The entries in the table are the longitudinal speed of sound and maximum zone-centre phonon frequency without LO shift of 6 crystals of space group P4/mmm, computed with PET-MAD-S 1.6 in UPET 0.3.1.

| crystal | longitudinal speed of sound (km/s) | max. phonon at Γ, no LO shift (cm⁻¹) |
|---|---|---|
| NbAl6W | 6.49 | 375.21 |
| HfTa3C4 | 5.62 | 625.27 |
| InAu2Pd | 3.16 | 154.74 |
| Hg3PtTeSe3 | 3.00 | 171.32 |
| SrCaAsBr | 4.51 | 182.31 |
| ZrHfC2 | 6.72 | 527.85 |

Of the crystals listed, ZrHfC2 has the highest longitudinal speed of sound, 6.72 km/s, and Hg3PtTeSe3 the lowest, 3.00 km/s. Crystals with a higher longitudinal speed of sound tend to have a higher maximum zone-centre phonon frequency without LO shift as well, although the trend is not without exceptions. The trend does not hold for NbAl6W and HfTa3C4. With 6.49 km/s, NbAl6W has the higher longitudinal speed of sound (against 5.62 km/s for HfTa3C4), but its maximum zone-centre phonon frequency without LO shift is lower: 375.21 cm⁻¹ against 625.27 cm⁻¹.